# Films that contain platinum, calculated work function and mean nearest-neighbour distance

Each row gives work function and mean nearest-neighbour distance for one of 11 films that contain platinum. The numbers were calculated with PBEsol, using Quantum ESPRESSO 7.5.

| crystal | crystal structure | film | work function (eV) | mean nearest-neighbour distance (Å) |
|---|---|---|---|---|
| Na2Pt(10-10) | P6_3/mmc | 4.2 Å | 2.038 | 2.718 |
| Cu5Pt(010) | Cmmm | 10.8 Å | 4.652 | 2.532 |
| CrPtTe2(10-10) | P-3m1 | 10.9 Å | 4.670 | 2.719 |
| PtSi(001) | Pnma | 5.9 Å | 4.739 | 2.403 |
| TiPtSiGe(100) | – | 7 Å, Pt at the surface | 4.955 | 2.468 |
| Au7Pt2(110) | – | 13 Å, Pt at the surface | 5.261 | 2.732 |
| Pt2Si(100) | I4/mmm | 9.8 Å | 5.297 | 2.434 |
| Mn2Ni3Pt3(111) | – | 8 Å, Pt at the surface | 5.460 | 2.448 |
| Co2PtRe3B3(100) | – | 8 Å, Pt at the surface | 5.536 | 2.148 |
| Co2Pt(001) | – | 10 Å, Pt at the surface | 5.540 | 2.445 |
| AuPt3(001) | C2/c | 6.9 Å | 5.848 | 2.743 |

- Of all entries, AuPt3(001) has the largest work function, 5.848 eV. Na2Pt(10-10) has the smallest one, 2.038 eV.
- Sorting by mean nearest-neighbour distance does not bring any clear order into the work function.
- Na2Pt(10-10) has a mean nearest-neighbour distance of 2.718 Å and CrPtTe2(10-10) one of 2.719 Å. Their work function values, 2.038 eV and 4.670 eV, lie well apart.